Worked example: density, volume per atom and band gap of crystals that contain oxygen

Let us work through a set of 17 crystals that contain oxygen. Their density, volume per atom and band gap were calculated with Quantum ESPRESSO 7.5 at the PBEsol level and are listed below. Note the difference in kind here: the mean atomic mass comes from the formula alone, not from the calculations.

| crystal | structure | density (g/cm³) | volume per atom (Å³) | band gap (eV) | mean atomic mass (u) |
|---|---|---|---|---|---|
| Hf2O | CdI2 type | 13.8 | 14.99 | 0.0 | 124.33 |
| Ag2O | antifluorite | 8.5 | 15.03 | 0.0 | 77.25 |
| TaAsSe2O2 | Cmmm | 7.2 | 17.17 | 0.0 | 74.30 |
| In2PbO4 | Ama2 | 6.6 | 18.08 | 2.4 | 71.55 |
| CsKPbO3 | P2_1/m | 5.8 | 20.29 | 1.4 | 71.20 |
| ZrNbPb2O6 | P4/mmm | 8.4 | 13.70 | 0.0 | 69.45 |
| La3NbO7 | Cmcm | 6.4 | 14.65 | 2.9 | 56.51 |
| YScHf2O7 | C2 | 6.1 | 15.04 | 4.5 | 54.80 |
| Nb2Mo2CO3 | P3m1 | 8.4 | 10.79 | 0.0 | 54.72 |
| Sr3Co2Br2O5 | I4/mmm | 5.4 | 16.03 | 0.0 | 51.71 |
| WTeO6 | P4mm | 6.2 | 13.70 | 0.4 | 50.93 |
| CdTiO3 | R32 | 5.9 | 11.76 | 1.9 | 41.65 |
| Na4Br2O | I4/mmm | 3.0 | 21.47 | 2.0 | 38.25 |
| Sc3Ga3WO12 | R3 | 5.8 | 10.76 | 3.3 | 37.89 |
| NaLaTi2O6 | Fm-3m | 5.1 | 11.50 | 1.8 | 35.36 |
| LiNiSO | R3m | 4.3 | 11.00 | 0.0 | 28.42 |
| TiVO4 | Cmmm | 4.5 | 10.03 | 0.0 | 27.13 |

Comparing the columns, crystals with a higher density mostly have a higher mean atomic mass as well. An exception appears with Nb2Mo2CO3 and CsKPbO3. Although Nb2Mo2CO3 has the higher density (8.4 g/cm³ against 5.8 g/cm³), its mean atomic mass of 54.72 u is lower than the 71.20 u of CsKPbO3. Density is mean atomic mass over volume per atom. The atoms of CsKPbO3 are heavier, but they also take up more room (20.29 Å³ against 10.79 Å³ for Nb2Mo2CO3), and that makes CsKPbO3 the less dense one. The highest density in the table belongs to Hf2O (13.8 g/cm³). The lowest belongs to Na4Br2O (3.0 g/cm³).

The band gaps here come from PBEsol, which usually gives values smaller than measured.